We report the work function and density of states near the Fermi level of 18 films that contain nickel, calculated at the LDA level with CP2K 2026.2. Crystal structures were relaxed beforehand with r2SCAN.

<table>
<tr><th>crystal</th><th>crystal structure</th><th>film</th><th>work function (eV)</th><th>DOS within 0.2 eV of the Fermi level (states/eV per atom)</th></tr>
<tr><td>Ni4Mo(100)</td><td>I4/m</td><td>5.7 Å</td><td>5.0</td><td>1.355</td></tr>
<tr><td>Co2NiSi6(100)</td><td>I4/mmm</td><td>3.8 Å</td><td>4.9</td><td>0.483</td></tr>
<tr><td>Ni2Cu7(10-10)</td><td>P-31m</td><td>11.2 Å</td><td>4.8</td><td>0.660</td></tr>
<tr><td>Ni3Si(311)</td><td>Cu3Au type</td><td>5.2 Å</td><td>4.8</td><td>0.891</td></tr>
<tr><td>Ni3Ag2Sn2(010)</td><td>Cm</td><td>8.0 Å</td><td>4.8</td><td>0.660</td></tr>
<tr><td>InNi(110)</td><td>CsCl type</td><td>8.8 Å</td><td>4.7</td><td>0.598</td></tr>
<tr><td>VNi2(100)</td><td>Immm</td><td>3.7 Å</td><td>4.7</td><td>1.556</td></tr>
<tr><td>NiSb2(010)</td><td>Pnnm</td><td>12.5 Å</td><td>4.7</td><td>0.550</td></tr>
<tr><td>Ti2Ni2SiGe(010)</td><td>P2_1/m</td><td>5.5 Å</td><td>4.6</td><td>1.182</td></tr>
<tr><td>In2Ni3Sb2(001)</td><td>C2/m</td><td>5.0 Å</td><td>4.4</td><td>0.620</td></tr>
<tr><td>Ni2SiGe(001)</td><td>P2_1/m</td><td>17.0 Å</td><td>4.4</td><td>0.353</td></tr>
<tr><td>NiCuSb2(11-20)</td><td>P-3m1</td><td>4.0 Å</td><td>4.4</td><td>0.535</td></tr>
<tr><td>InNi3Bi(11-20)</td><td>P-6m2</td><td>4.3 Å</td><td>4.3</td><td>0.921</td></tr>
<tr><td>YNi2B2C(100)</td><td>I4/mmm</td><td>7.0 Å</td><td>4.3</td><td>0.509</td></tr>
<tr><td>YAl3Ni(010)</td><td>Pnma</td><td>6.0 Å</td><td>4.1</td><td>0.708</td></tr>
<tr><td>KNi2Sb2P2(100)</td><td>Immm</td><td>9.4 Å</td><td>4.1</td><td>0.486</td></tr>
<tr><td>CaNiGe(100)</td><td>P4/nmm</td><td>12.4 Å</td><td>3.3</td><td>0.706</td></tr>
<tr><td>La2InNi2(100)</td><td>P4/mbm</td><td>3.8 Å</td><td>2.6</td><td>0.763</td></tr>
</table>

No clear relation between density of states near the Fermi level and work function is apparent in this table. We find the lowest density of states near the Fermi level for Ni2SiGe(001), 0.353 states/eV per atom, and the highest for VNi2(100), 1.556 states/eV per atom.